**Table of volume per atom and effective hole mass for crystals of space group P4/mmm**

Listed in this table are 6 crystals of space group P4/mmm, together with their volume per atom and effective hole mass. All values were calculated with LDA using VASP 6.6.1.

```
crystal     volume per atom (Å³)  hole mass (mₑ)
K2LiBiCl6                  28.01           0.183
Ti2SnPbO6                  11.66           0.383
InPb2SbO6                  13.42           0.646
Ba2HfTiO6                  13.18           1.166
BaSrTiSnO6                 12.73           1.401
Ba2ScTaO6                  13.59           1.562
```

No clear relation between the volume per atom and the effective hole mass can be discerned in this table. With respect to volume per atom, InPb2SbO6 and Ba2ScTaO6 are almost alike, at 13.42 Å³ and 13.59 Å³. With respect to effective hole mass, they are not: 0.646 mₑ against 1.562 mₑ.